### Results for crystals of space group Pm: density, mean nearest-neighbour distance and formation energy

The table below lists density, mean nearest-neighbour distance and formation energy for 10 crystals of space group Pm, all calculated with PBE in CP2K 2026.2.

| crystal | density (g/cm³) | mean nearest-neighbour distance (Å) | formation energy (eV/atom) |
|---|---|---|---|
| Zr2Ta3NbSn2 | 10.8 | 2.776 | -0.0560 |
| Ni3PdGe4 | 8.1 | 2.401 | -0.2841 |
| Ni3PdSi2Sn2 | 7.5 | 2.394 | -0.2983 |
| Ti2V2PdSi3 | 5.5 | 2.475 | -0.4576 |
| Ti4Ni4Si2GeSn | 6.5 | 2.434 | -0.6239 |
| TaNbS5 | 4.2 | 2.390 | -0.6263 |
| ZrNb3Si4 | 6.2 | 2.542 | -0.6494 |
| Zr4Al2SbP | 6.0 | 2.696 | -0.7285 |
| CsSrI2Cl | 3.5 | 3.218 | -1.9979 |
| ZrHfTi2O8 | 3.6 | 1.897 | -3.2167 |

The highest density in the table belongs to Zr2Ta3NbSn2, at 10.8 g/cm³, and the lowest to CsSrI2Cl, at 3.5 g/cm³. Sorting by formation energy mostly sorts by density as well: crystals with a higher formation energy generally show a higher density.

The trend breaks for Ti2V2PdSi3 and ZrNb3Si4. With -0.4576 eV/atom against -0.6494 eV/atom, the formation energy of Ti2V2PdSi3 is higher, while its density of 5.5 g/cm³ is lower than the 6.2 g/cm³ of ZrNb3Si4. Taking the 3 crystals that contain tin as one group, their mean density is 8.3 g/cm³, while the rest of the table averages 5.3 g/cm³.